What follows are the calculated effective electron mass, band gap and formation energy of 7 crystals of space group Pm that contain fluorine. The method was PBEsol, and the program was GPAW 26.7.0.

| crystal | electron mass (mₑ) | band gap (eV) | formation energy (eV/atom) |
|---|---|---|---|
| Ba4Cl3F5 | 0.722 | 5.60 | -3.336 |
| Ba4Cl5F3 | 0.851 | 5.13 | -3.066 |
| Ba3CdF8 | 0.649 | 4.69 | -3.387 |
| BaSr2PbHF7 | 0.953 | 3.79 | -3.110 |
| Na8Tl2Br2Cl7F | 1.103 | 3.07 | -1.696 |
| Na8Tl2Br2Cl3F5 | 1.288 | 1.48 | -1.966 |
| Na8Tl2Br2ClF7 | 0.727 | 0.71 | -2.122 |

As a rule, the band gap is smaller where the formation energy is higher. Compare Na8Tl2Br2Cl7F with Na8Tl2Br2ClF7. The formation energy is -1.696 eV/atom for Na8Tl2Br2Cl7F and -2.122 eV/atom for Na8Tl2Br2ClF7. The band gap is 3.07 eV for Na8Tl2Br2Cl7F and 0.71 eV for Na8Tl2Br2ClF7. So Na8Tl2Br2Cl7F has the higher formation energy but the larger band gap. Band gaps calculated with PBEsol usually come out smaller than measured ones. A calculation does not prove that a crystal can be made. Some of the crystals here exist only on paper.